For each of 9 nitrogen interstitials, the table gives the density of states near the Fermi level and defect formation energy as calculated with PBEsol in VASP 6.6.1.

```
crystal   crystal structure                            defect  DOS within 0.4 eV of the Fermi level (states/eV per atom)  defect formation energy (eV)
BaSi                   Cmcm  N interstitial, cell of 29 atoms                                                       0.43                          -1.0
Al3Cu2                 C2/m  N interstitial, cell of 36 atoms                                                       0.31                          -0.8
CaAl2           cubic Laves  N interstitial, cell of 25 atoms                                                       0.45                          -0.8
MnCoNi6              P4/mmm  N interstitial, cell of 33 atoms                                                       1.21                           0.2
YB6                   Pm-3m  N interstitial, cell of 29 atoms                                                       0.15                           1.1
In2PN                  P3m1  N interstitial, cell of 37 atoms                                                       0.23                           2.0
Sc2MnPt9             P4/mmm  N interstitial, cell of 25 atoms                                                       0.63                           2.2
Ag                      fcc  N interstitial, cell of 28 atoms                                                       0.27                           3.1
TaVC2                P4/mmm  N interstitial, cell of 33 atoms                                                       0.44                           3.6
```

The density of states near the Fermi level ranges from 0.15 states/eV per atom for the N interstitial in YB6 to 1.21 states/eV per atom for the N interstitial in MnCoNi6. Judged from this table, density of states near the Fermi level and defect formation energy are not related in any obvious manner.

All defects are taken to be neutral, with energies referred to exchange of atoms with the pure elements.